## Results for crystals that contain germanium: basal-plane lattice thermal conductivity at 300 K and mean nearest-neighbour distance

Below are the basal-plane lattice thermal conductivity at 300 K and mean nearest-neighbour distance of 20 crystals that contain germanium. They were calculated with UPET, using PET-OMat-S.

```
crystal           basal-plane lattice thermal conductivity at 300 K (W/(m K))  mean nearest-neighbour distance (Å)
SiGe2C3 (P3m1)                                                         176.85                               1.9372
Si3Ge (P3m1)                                                            71.72                               2.3848
Si7Ge (P-4m2)                                                           70.76                               2.3757
Si7Ge (I-42m)                                                           55.98                               2.3723
SiGe3 (P-4m2)                                                           49.01                               2.4478
ZnGeN2 (I-42d)                                                          44.95                               1.9283
SiGe (P-6m2)                                                            43.86                               2.4179
SiGe3 (P-3m1)                                                           38.86                               2.4363
GeO2 (rutile)                                                           26.93                               1.8987
SiGeO4 (P-42_1m)                                                        22.24                               1.8025
Ge3Sn (P-3m1)                                                           20.10                               2.5420
LiGeBO4 (I-4)                                                           17.03                               1.6029
MgGeO3 (R-3)                                                            13.26                               1.9204
CdGeP2 (I-42d)                                                          12.42                               2.4178
GeSnO4 (I4_1md)                                                          9.56                               1.9333
CdGeO3 (R-3)                                                             6.49                               1.9797
Cd2GeSnAs4 (I-4)                                                         5.61                               2.5609
CaGeO3 (R-3c)                                                            4.94                               1.8521
ZnCu2GeSe4 (I-4)                                                         4.74                               2.4316
Hg2GeSnAs4 (I-4)                                                         1.03                               2.5698
```

In these results, mean nearest-neighbour distance and basal-plane lattice thermal conductivity at 300 K did not appear to be related in any clear way. Averaged over the 8 crystals that contain silicon, the basal-plane lattice thermal conductivity at 300 K was 66.16 W/(m K). For the remaining crystals the mean was 13.92 W/(m K). The mean nearest-neighbour distance of SiGe2C3 (1.9372 Å) was close to that of GeSnO4 (1.9333 Å). Their basal-plane lattice thermal conductivity at 300 K, however, was clearly different, at 176.85 W/(m K) and 9.56 W/(m K).